Below are the maximum atomic spin moment and degree of spin polarisation near the Fermi level of 8 crystals of space group I4/mmm. They were calculated with SIESTA, using PW91. The crystal structures had been relaxed with PBEsol before these calculations. The mean atomic mass followed from the formula and was not part of the calculated results.

| crystal | max. spin moment of an atom (μB) | degree of spin polarisation (%) | mean atomic mass (u) |
|---|---|---|---|
| BaCo2As2 | 0.2 | 23 | 81.01 |
| CsFe2As2 | 1.0 | 67 | 78.89 |
| Hf2VRu2N5 | 0.9 | 36 | 68.01 |
| Hf2Nb2VN5 | 1.3 | 18 | 66.38 |
| KCo2Se2 | 0.9 | 35 | 62.98 |
| FeNi3 | 2.8 | 68 | 57.98 |
| CdFe4P4S | 1.1 | 14 | 49.17 |
| Mn4CdP4S | 3.1 | 39 | 48.81 |

- Maximum atomic spin moment and mean atomic mass tended to move in opposite directions: where the maximum atomic spin moment was larger, the mean atomic mass was mostly lower.
- CsFe2As2 was an exception when compared with KCo2Se2. Its maximum atomic spin moment was larger, 1.0 μB against 0.9 μB, and yet its mean atomic mass was higher, 78.89 u against 62.98 u.
- The largest maximum atomic spin moment was found for Mn4CdP4S, at 3.1 μB. The smallest maximum atomic spin moment belonged to BaCo2As2, at 0.2 μB.